# Defect formation energy, gap between filled and empty levels and maximum shift of a host atom for point defects in crystals that contain gallium

Each row is one of 10 point defects in crystals that contain gallium. The columns hold defect formation energy, gap between filled and empty levels and maximum shift of a host atom. The values come from r2SCAN+rVV10 calculations run in the unnamed plane-wave code.

| crystal | crystal structure | defect | defect formation energy (eV) | gap between filled and empty levels (eV) | max. shift of a host atom (Å) |
|---|---|---|---|---|---|
| ScAl3Ga2N6 | Cm | Sc-on-Ga antisite (site 1 of 2), cell of 36 atoms | −2.199 | 3.815 | 0.1 |
| Sc3Ga2InN6 | P3m1 | Sc-on-In antisite, cell of 48 atoms | −4.541 | 1.458 | 0.1 |
| GaAlP2 | R3m | Ga-on-Al antisite, cell of 28 atoms | 0.130 | 0.904 | 0.0 |
| Ga2In2TeSe3 | Cm | Se-on-Te antisite, +1% biaxial strain in the (100) plane, cell of 32 atoms | −0.436 | 0.554 | 0.1 |
| GaCuHg2Se4 | I-42m | Se vacancy, cell of 31 atoms | 2.044 | 0.440 | 0.9 |
| Ga8Se5S3 | P3m1 | Ga interstitial, cell of 49 atoms | 2.145 | 0.000 | 0.3 |
| Li3AlGa2Se3S3 | Cm | Li vacancy (site 2 of 2), cell of 35 atoms | 2.805 | 0.000 | 0.1 |
| Al4Ga4Sb5As3 | Cm | Ga vacancy (site 2 of 4), cell of 31 atoms | 2.676 | 0.000 | 0.6 |
| AlGa6P4N3 | R3m | Al-on-Ga antisite (site 2 of 6), cell of 42 atoms | −0.362 | 0.000 | 0.0 |
| Sr6AlGaN6 | P-6 | H interstitial, cell of 29 atoms | 0.021 | 0.000 | 0.3 |

Where the gap between filled and empty levels is larger, the defect formation energy is usually lower. The Se vacancy in GaCuHg2Se4 and the Al-on-Ga antisite in AlGa6P4N3 are one exception to this. The gap between filled and empty levels of the Se vacancy in GaCuHg2Se4 is larger (0.440 eV against 0.000 eV). Its defect formation energy is higher (2.044 eV against −0.362 eV). For the 4 crystals that contain nitrogen, the defect formation energy averages −1.770 eV. For all others it averages 1.561 eV.